**Overview of net spin moments per atom in crystals of space group P-3m1 that contain antimony**

We ran PBE calculations in VASP 6.6.1 for 15 crystals of space group P-3m1 that contain antimony, and the table shows the resulting net spin moments per atom. Keep in mind that the mean atomic mass comes from the chemical formula, not from the calculations.

| crystal | mean atomic mass (u) | net moment per atom (μB) |
|---|---|---|
| CrWSb2 | 120 | 0.94 |
| EuCd2SbAs | 115 | 1.39 |
| NbMnSb2 | 98 | 0.89 |
| MnNiSb2 | 89 | 0.72 |
| Cr2Rh3Sb | 89 | 1.30 |
| EuMg2Sb2 | 89 | 1.40 |
| YMn2Sb2 | 88 | 1.61 |
| MnCrSb2 | 88 | 1.43 |
| VMnSb2 | 87 | 1.13 |
| TiMnSb2 | 87 | 0.93 |
| ScMn2Sb2 | 80 | 1.21 |
| Mn3In2Co6Sb | 72 | 1.20 |
| Mn2Ni3Sb | 68 | 1.41 |
| Mn3Ga2Co6Sb | 65 | 1.18 |
| Mn3Zn2Co6Sb | 64 | 1.06 |

Of all entries, MnNiSb2 has the smallest net spin moment per atom and YMn2Sb2 the largest, at 0.72 μB and 1.61 μB respectively. If you compare net spin moment per atom with mean atomic mass row by row, no consistent trend shows up. With a net spin moment per atom of 0.94 μB for CrWSb2 and 0.93 μB for TiMnSb2, the two are almost equal in net spin moment per atom. Their mean atomic mass values, 120 u and 87 u, are not.